### Elastic constant C12, elastic constant C13, maximum zone-centre phonon frequency without LO shift and formation energy of crystals of four elements

Here we look at 8 crystals of four elements. The table shows their elastic constant C12, elastic constant C13, maximum zone-centre phonon frequency without LO shift and formation energy. We calculated these values with revPBE+D3(BJ), using CP2K.

| crystal | structure | C12 (GPa) | C13 (GPa) | max. phonon at Γ, no LO shift (cm⁻¹) | formation energy (eV/atom) |
|---|---|---|---|---|---|
| Mg2GeSnO6 | R3 | 118 | 70 | 656.85 | −2.00 |
| Si3Ge2SnC2 | P3m1 | 66 | 32 | 734.63 | 0.43 |
| Si3Ge2PbC2 | P3m1 | 62 | 29 | 737.10 | 0.57 |
| Zn2Hg2SeS3 | P3m1 | 49 | 46 | 334.29 | −0.49 |
| Cd3Hg2SeS4 | R3m | 48 | 43 | 296.09 | −0.50 |
| Zn2Cd3SeS4 | R3m | 47 | 46 | 331.67 | −0.72 |
| Cd2HgSe2S | I-4m2 | 37 | 49 | 258.10 | −0.46 |
| Cd2HgTe2Se | I-4m2 | 31 | 41 | 175.65 | −0.35 |

Now compare the elastic constant C12 with the maximum zone-centre phonon frequency without LO shift. Crystals with a higher elastic constant C12 mostly have a higher maximum zone-centre phonon frequency without LO shift as well. This is a tendency, not a strict rule. Take Mg2GeSnO6 and Si3Ge2PbC2 as a counterexample. Their elastic constant C12 values are 118 GPa and 62 GPa. Their maximum zone-centre phonon frequency without LO shift values are 656.85 cm⁻¹ and 737.10 cm⁻¹. So Mg2GeSnO6 has the higher elastic constant C12, but its maximum zone-centre phonon frequency without LO shift is lower. Let us start with the elastic constant C12. Mg2GeSnO6 has the highest elastic constant C12 in the table, at 118 GPa. Cd2HgTe2Se has the lowest, at 31 GPa.